Values of mean nearest-neighbour distance and formation energy across crystals of three elements

For this entry we calculated the mean nearest-neighbour distance and formation energy of 11 crystals of three elements, using PBEsol as implemented in VASP 6.6.1. The mean atomic mass is not a calculated result. It follows directly from the formula.

```
crystal   structure  mean nearest-neighbour distance (Å)  formation energy (eV/atom)  mean atomic mass (u)
TaAlO4       Cmc2_1                               1.8406                     -2.7908                    45
WMoO6          Imma                               1.8171                     -2.1026                    47
Rb4PF         P-6m2                               3.2766                     -0.8111                    65
Mo2Si3Ge       Aem2                               2.5882                     -0.4933                    58
Ni6Ge2P       P-62m                               2.2797                     -0.4760                    59
Ga2In5N7        R3m                               2.0611                     -0.1312                    58
Nb2MnFe      P4/mmm                               2.6189                     -0.1153                    74
AlIn3N4       Pm-3m                               2.2699                     -0.0698                    53
In4NiAg        I422                               2.7837                     -0.0643                   104
Mn3Pt2W3      P-6m2                               2.5865                     -0.0501                   138
InCu4Bi       F-43m                               2.6921                      0.0734                    96
```

The formation energy ranges from -2.7908 eV/atom for TaAlO4 up to 0.0734 eV/atom for InCu4Bi. Crystals with a higher mean atomic mass tend to have a higher formation energy as well, though this is a tendency and not a strict rule. An exception to watch for is Rb4PF. Its mean atomic mass of 65 u is above the 53 u of AlIn3N4, and still its formation energy (-0.8111 eV/atom) is lower than that of AlIn3N4 (-0.0698 eV/atom). The mean formation energy is -0.0480 eV/atom among the 4 crystals that contain indium and -0.9770 eV/atom among the rest.